Table of densities of states near the Fermi level for crystals of three elements

Scope: 8 crystals of three elements. Quantities: densities of states near the Fermi level. Method: RPBE, run in GPAW. Structural relaxation was done separately, with PBEsol, prior to these calculations. No calculation is needed for the mean atomic mass, which follows from the formula.

| crystal | mean atomic mass (u) | DOS within 0.2 eV of the Fermi level (states/eV per atom) |
|---|---|---|
| Co2RhRu (Cmmm) | 80.46 | 1.32 |
| NiPb2N2 (I4/mmm) | 100.22 | 0.77 |
| InNiAu (P6_3/mmc) | 123.49 | 0.45 |
| TaSbSe5 (I4mm) | 99.65 | 0.44 |
| ZrCuSi2 (P4/nmm) | 52.73 | 0.40 |
| Na6ZnSb2 (C2/m) | 49.65 | 0.24 |
| Na6CS (P-6m2) | 22.75 | 0.21 |
| Al3NiAg (P3m1) | 49.50 | 0.20 |

The density of states near the Fermi level and the mean atomic mass tend to rise together. Where the density of states near the Fermi level is higher, the mean atomic mass is mostly higher. The tendency does not hold for Co2RhRu and InNiAu. Although Co2RhRu has the higher density of states near the Fermi level, 1.32 states/eV per atom against 0.45 states/eV per atom, its mean atomic mass of 80.46 u is lower than the 123.49 u of InNiAu. The density of states near the Fermi level ranges from 0.20 states/eV per atom for Al3NiAg to 1.32 states/eV per atom for Co2RhRu.